Below are gap between filled and empty levels and maximum shift of a host atom for 8 point defects in crystals that contain lead. The values come from PBE calculations run in the unnamed plane-wave code.

```
crystal     crystal structure                                                     defect  gap between filled and empty levels (eV)  max. shift of a host atom (Å)
PbO                         –                         O vacancy, sheet, cell of 35 atoms                                     1.138                           0.11
ScNbPb2O6                Amm2                 O vacancy (next to 2 Sc), cell of 29 atoms                                     1.078                           0.20
ZrTiPb2O6                P4mm                               Pb vacancy, cell of 29 atoms                                     0.709                           0.65
YTaPb2O6                 Amm2                               Pb vacancy, cell of 29 atoms                                     0.625                           0.69
SiGe2Pb3C6               P31m                         C-on-Ge antisite, cell of 36 atoms                                     0.064                           0.38
SnPb6Se7               I4/mmm                          Pb interstitial, cell of 29 atoms                                     0.000                           0.54
Sn3PbO8                  Cmmm                 Sn vacancy (site 2 of 2), cell of 23 atoms                                     0.000                           0.10
Pb4TeSeS2                P2/m  Pb vacancy (next to 3 S, 2 Se and 1 Te), cell of 31 atoms                                     0.000                           0.28
```

No clear link between maximum shift of a host atom and gap between filled and empty levels appears here. Averaged over the 5 crystals that contain oxygen, the gap between filled and empty levels comes to 0.710 eV. Over the others it comes to 0.021 eV.